### Comparing electron affinity, ionisation energy and band gap in films that contain zinc

Let me start with what is in the table: 9 films that contain zinc and their electron affinity, ionisation energy and band gap, each value from a GPAW calculation with HSE06@PBE. For the structures, we used ones already relaxed with PBEsol, a separate method from the one used here.

```
crystal         crystal structure                     film  electron affinity (eV)  ionisation energy (eV)  band gap (eV)
ZnCdSnO4(010)                   –  10 Å, Zn at the surface                   5.574                   8.030            2.5
ZnWO4(001)                   P2/c                    7.4 Å                   4.981                   8.872            3.9
ZnSe(10-10)                     –  14 Å, Se at the surface                   3.651                   6.308            2.7
ZnTe(10-10)                P6_422                    9.9 Å                   3.617                   5.191            1.6
Zn2TeSe(11-20)                R3m                    6.2 Å                   3.493                   5.940            2.4
MgZnSe2(11-20)                  –  10 Å, Se at the surface                   3.345                   6.614            3.3
Mg3ZnO4(010)                 C2/m                    4.5 Å                   3.301                   5.626            2.3
Zn2TeS(11-20)                 R3m                    8.1 Å                   3.252                   6.002            2.8
ZnS(11-20)                 P6_3mc                    7.6 Å                   3.134                   6.994            3.9
```

On average, the 3 crystals that contain tellurium come to a band gap of 2.3 eV, while the remaining crystals average 3.1 eV. There's a trend here: go to a larger band gap and the ionisation energy tends to be higher too. Take MgZnSe2(11-20) and ZnCdSnO4(010), though. The band gap of MgZnSe2(11-20) is larger, 3.3 eV to 2.5 eV, but its ionisation energy, at 6.614 eV, is lower than the 8.030 eV of ZnCdSnO4(010).